**Electron affinity, band gap and ionisation energy of films that contain phosphorus**

Using WC in GPAW 26.7.0, the electron affinity, band gap and ionisation energy were calculated for 9 films that contain phosphorus, and the results are tabulated below. All structures were relaxed with PBEsol before these calculations.

| crystal | crystal structure | film | electron affinity (eV) | band gap (eV) | ionisation energy (eV) |
|---|---|---|---|---|---|
| Li3AgPCl(11-20) | R3m | 14.2 Å | 2.817 | 1.5 | 4.3 |
| B3P2N(110) | – | 10 Å, N at the surface | 4.246 | 0.7 | 4.9 |
| AlBPN(11-20) | R3m | 7.9 Å | 4.262 | 0.9 | 5.2 |
| InP(110) | zinc blende | 6.2 Å | 4.677 | 0.5 | 5.2 |
| AlGaPN(11-20) | P3m1 | 6.9 Å | 3.695 | 1.5 | 5.2 |
| Ga2InP3(010) | Imm2 | 11.8 Å | 4.464 | 0.8 | 5.3 |
| BP(110) | zinc blende | 11.2 Å | 5.166 | 0.2 | 5.4 |
| Al2GaIn2P5(010) | Cm | 6.0 Å | 4.876 | 0.6 | 5.4 |
| Al2GaP3(11-20) | P3m1 | 3.9 Å | 3.843 | 2.1 | 5.9 |

The band gap of Al2GaP3(11-20) is the largest in the table, at 2.1 eV, and that of BP(110) the smallest, at 0.2 eV. Where the electron affinity is larger, the band gap is mostly smaller. Compare Al2GaP3(11-20) with Li3AgPCl(11-20): the electron affinity is 3.843 eV against 2.817 eV, so larger for Al2GaP3(11-20), while the band gap of Al2GaP3(11-20) is larger, 2.1 eV against 1.5 eV. The 3 crystals that contain boron have a mean band gap of 0.6 eV, against 1.2 eV for the others.